Calculations with LDA, run in GPAW 26.7.0, supply the maximum atomic spin moment and work function of the 6 single layers in the table. All calculations start from structures that rVV10 had already relaxed.

```
crystal	max. spin moment of an atom (μB)	work function (eV)
CdFeBr4	3.359	5.524
FeNiI4	3.293	5.358
Fe2P2Se3S3	3.195	5.196
CoCl2	2.419	5.924
CrSe2	2.287	5.730
TiVP2Te6	1.976	4.484
```

The maximum atomic spin moment and the work function show no clear relation in this table. TiVP2Te6 has the smallest work function of the set and CoCl2 the largest, with 4.484 eV and 5.924 eV.